The table below lists the work function and maximum atomic spin moment of 16 films with (001) faces. All values were calculated with PBE in Quantum ESPRESSO.

```
crystal          crystal structure                     film  work function (eV)  max. spin moment of an atom (μB)
Cs2Mo(001)                    Pnma                   18.9 Å                 2.0                              4.53
MnTe2(001)                    Pa-3                   13.4 Å                 4.7                              3.67
Fe2CuAuP2(001)                   –    8 Å, P at the surface                 4.3                              3.10
Fe(001)                        bcc                   14.2 Å                 3.9                              2.97
FeCo2Ni2Mo(001)                  –  12 Å, Mo at the surface                 4.9                              2.78
Ti2FeS4(001)                  C2/m                   15.8 Å                 4.5                              2.68
MnSi(001)                    P2_13                    9.0 Å                 4.3                              2.67
MnO2(001)                   rutile                    5.8 Å                 5.8                              2.45
MnP(001)                      Pnma                    5.9 Å                 5.0                              2.29
AlCo2Ru2(001)                    –   7 Å, Co at the surface                 4.3                              2.15
FeGe(001)                    P2_13                    9.3 Å                 4.4                              2.13
Ga2Fe5B3(001)                    –   7 Å, Ga at the surface                 4.3                              1.73
Ni3Pt(001)                    C2/c                    3.7 Å                 5.2                              0.88
TaVWSi6(001)                     –   13 Å, V at the surface                 4.3                              0.74
CoSe2(001)                    Pa-3                    8.8 Å                 4.6                              0.69
Ti3Al2Cu(001)                 P2/m                   13.6 Å                 4.4                              0.63
```

The work function and the maximum atomic spin moment do not seem to be related in any clear way for these crystals. Of the crystals in the table, Cs2Mo(001) has the largest maximum atomic spin moment, at 4.53 μB, and Ti3Al2Cu(001) has the smallest maximum atomic spin moment, at 0.63 μB.